# Poisson's ratio and Debye temperature in a set of crystals of space group Pmmm

The 10 crystals of space group Pmmm in the table below are compared by their Poisson's ratio and Debye temperature, which were computed with MACE at the MACE-MPA-0 level. The mean atomic mass in the table is not a result of the calculations, since it follows directly from the chemical formula.

| crystal | Poisson's ratio | elastic Debye temperature (K) | mean atomic mass (u) |
|---|---|---|---|
| MnFe3Ni5Pt3 | 0.3041 | 395.68 | 91.76 |
| TiTaAl2 | 0.3079 | 406.00 | 70.70 |
| Sc2ZrAs2SeS | 0.2492 | 369.92 | 63.14 |
| TiMnGa2 | 0.2835 | 392.87 | 60.56 |
| BaSrHfNbO6 | 0.2846 | 461.89 | 59.23 |
| Zr2Al12WMo | 0.2387 | 536.36 | 49.13 |
| SiGeSnPbO8 | 0.2991 | 519.48 | 46.22 |
| ZrHfTiGeO8 | 0.2910 | 583.84 | 43.18 |
| TiSi2SnO8 | 0.2610 | 768.11 | 29.23 |
| TiVO4 | 0.3195 | 652.42 | 27.13 |

- The Debye temperature and the mean atomic mass appear to be inversely linked, since a higher Debye temperature generally comes with a lower mean atomic mass in this set.
- Not all crystals fit this pattern, as the case of MnFe3Ni5Pt3 and Sc2ZrAs2SeS shows: the Debye temperature of MnFe3Ni5Pt3 is higher (395.68 K against 369.92 K), while its mean atomic mass is higher (91.76 u against 63.14 u).
- A mean Debye temperature of 597.15 K is found for the 5 crystals that contain oxygen, against 420.17 K for all the others.
- In terms of Debye temperature, MnFe3Ni5Pt3 and TiMnGa2 are almost the same (395.68 K against 392.87 K), whereas their mean atomic mass is clearly different (91.76 u against 60.56 u).
- At 768.11 K, the Debye temperature of TiSi2SnO8 is the highest in the table, whereas Sc2ZrAs2SeS has the lowest Debye temperature, with 369.92 K.